The table below gives the formation energy, density of states near the Fermi level and mean nearest-neighbour distance of 10 crystals that contain zirconium. All values were calculated with LDA in SIESTA.

| crystal | formation energy (eV/atom) | DOS within 0.2 eV of the Fermi level (states/eV per atom) | mean nearest-neighbour distance (Å) |
|---|---|---|---|
| ZrSiGe2 (P3m1) | 0.347 | 0.65 | 2.46 |
| ZrAg (R-3m) | 0.038 | 1.00 | 2.93 |
| ZrAg (P4/nmm) | -0.171 | 0.55 | 2.85 |
| ZrTiMoC (P-6m2) | -0.287 | 0.90 | 2.33 |
| ZrNi (Cmcm) | -0.465 | 0.66 | 2.59 |
| ZrHfTa2Si2 (Fmm2) | -0.710 | 0.52 | 2.63 |
| ZrNb3Si4 (Pm) | -0.723 | 0.51 | 2.51 |
| ZrPd2Si2 (I4/mmm) | -0.870 | 0.52 | 2.45 |
| ZrTiC2 (P4/mmm) | -0.879 | 0.16 | 2.23 |
| ZrMoCl4 (P2/m) | -1.545 | 0.31 | 2.49 |

- The highest density of states near the Fermi level in the table belongs to ZrAg (R-3m), at 1.00 states/eV per atom. The lowest belongs to ZrTiC2, at 0.16 states/eV per atom.
- Crystals with a higher formation energy mostly have a higher density of states near the Fermi level as well.
- Compare ZrSiGe2 with ZrTiMoC. The formation energy of ZrSiGe2 is higher (0.347 eV/atom against -0.287 eV/atom), while its density of states near the Fermi level is lower (0.65 states/eV per atom against 0.90 states/eV per atom), contrary to the tendency.
- Although ZrPd2Si2 and ZrTiC2 agree closely in formation energy (-0.870 eV/atom, -0.879 eV/atom), they differ clearly in density of states near the Fermi level (0.52 states/eV per atom, 0.16 states/eV per atom).